Take 6 molybdenum interstitials. Their defect formation energy and maximum shift of a host atom were worked out with PBE+D3(BJ) in GPAW, and that is what the table shows.

```
crystal,crystal structure,defect,defect formation energy (eV),max. shift of a host atom (Å)
MoSe2,P6_3/mmc,"Mo interstitial, cell of 25 atoms",4.9,1.032
MoSeS,P3m1,"Mo interstitial, cell of 37 atoms",3.0,1.504
Mo2Se3S,P3m1,"Mo interstitial, cell of 25 atoms",3.0,1.027
Mo4Se7S,Pm,"Mo interstitial, cell of 25 atoms",2.5,0.994
WMoS4,P-6m2,"Mo interstitial, cell of 25 atoms",2.3,0.962
TaReMo2S8,Pmm2,"Mo interstitial, cell of 25 atoms",2.2,0.975
```

If you run down the column, the Mo interstitial in MoSeS has the largest maximum shift of a host atom at 1.504 Å, and the Mo interstitial in WMoS4 has the smallest at 0.962 Å. There is a tendency here: where the defect formation energy is higher, the maximum shift of a host atom is usually larger too. An exception is the Mo interstitial in MoSe2: its defect formation energy is higher than that of the Mo interstitial in MoSeS (4.9 eV against 3.0 eV), yet its maximum shift of a host atom is smaller (1.032 Å against 1.504 Å).

The defects here are neutral, and their energies are for atoms exchanged with the pure elements.